For 8 films that contain tantalum, the density of states near the Fermi level and work function were calculated with vdW-DF-cx using VASP and are given below. Relaxation of the crystal structures had been carried out with PBE before these calculations.

| crystal | crystal structure | film | DOS within 0.2 eV of the Fermi level (states/eV per atom) | work function (eV) |
|---|---|---|---|---|
| TaNb2C3(001) | Immm | 19.0 Å | 0.42 | 4.042 |
| TaW2MoSi8(100) | – | 9 Å, Ta at the surface | 0.53 | 4.282 |
| TaNbAsP(010) | Imm2 | 6.8 Å | 0.60 | 4.803 |
| TaGe2(0001) | P6_222 | 11.4 Å | 0.63 | 4.497 |
| TiTa2Mo3(100) | – | 10 Å, Ti at the surface | 1.25 | 3.785 |
| TaMo(100) | – | 10 Å, Ta at the surface | 1.27 | 4.060 |
| Ta2NbMo3(100) | – | 10 Å, Nb at the surface | 1.33 | 3.937 |
| TiTa(010) | Cmmm | 13.9 Å | 1.78 | 4.680 |

No clear relation between the density of states near the Fermi level and the work function is apparent in this table. The mean work function is 4.016 eV among the 4 crystals that contain molybdenum and 4.505 eV among the others. The largest work function in the table is found for TaNbAsP(010) (4.803 eV), the smallest for TiTa2Mo3(100) (3.785 eV).